Computed band gap and lattice parameter a of crystals of space group P2

For 12 crystals of space group P2, the table reports band gap and lattice parameter a. All entries come from PBE+D3(BJ) calculations run in VASP.

```
crystal      band gap (eV)  a (Å)
VPtSn2S8             0.000   5.40
TaBiCl8              2.305   6.24
TiBr2Cl2             1.697   6.07
TiBr3Cl              1.736   6.10
TaAlCl8              2.697   5.67
HfVCl8               0.000   6.05
VSbBr8               0.243   6.42
Al2AsPSe4S4          1.310   5.91
TiSnI8               0.470   6.90
ZrTiSn2S8            0.265   5.74
HfTiF8               4.628   5.08
LuTaCl8              1.915   6.19
```

Splitting the table, the 3 crystals that contain vanadium average 0.081 eV in band gap, while the others average 1.891 eV. Between band gap and lattice parameter a, the table shows no evident link.

Measured band gaps are usually larger than those calculated with PBE+D3(BJ).